Calculated minimum direct gaps for crystals of space group Cm

Calculations with PBEsol in Quantum ESPRESSO 7.5 gave the minimum direct gaps of the 13 crystals of space group Cm listed here. Before these calculations, all structures had been relaxed using PBE. Unlike the other columns, the mean atomic mass was derived from the formula rather than calculated.

| crystal | mean atomic mass (u) | minimum direct gap (eV) |
|---|---|---|
| AlBN2 | 16 | 2.72 |
| SiGeN2O | 29 | 3.65 |
| Al4GaInN6 | 31 | 2.06 |
| AlGa3O6 | 33 | 2.41 |
| MgZn2O3 | 34 | 1.32 |
| HfTi3O8 | 38 | 2.91 |
| TaNbAl2O8 | 38 | 3.90 |
| ScGa2InO6 | 40 | 1.84 |
| K4P3Br3 | 49 | 1.89 |
| AlGaIn2S6 | 52 | 1.26 |
| Cs4P3Br3 | 86 | 2.08 |
| Ca2Mg4Bi3As | 88 | 0.39 |
| GeSnTeSe | 99 | 0.17 |

No crystal in the table exceeded TaNbAl2O8 in minimum direct gap, which came to 3.90 eV, and none fell below GeSnTeSe, at 0.17 eV. Crystals with a higher mean atomic mass tended to have a smaller minimum direct gap. An exception was Cs4P3Br3: its mean atomic mass of 86 u was higher than the 34 u of MgZn2O3, yet its minimum direct gap, 2.08 eV, was larger than that of MgZn2O3, 1.32 eV. Divided into the 6 crystals that contain oxygen and the remaining ones, the table gave mean values of minimum direct gap of 2.67 eV and 1.51 eV.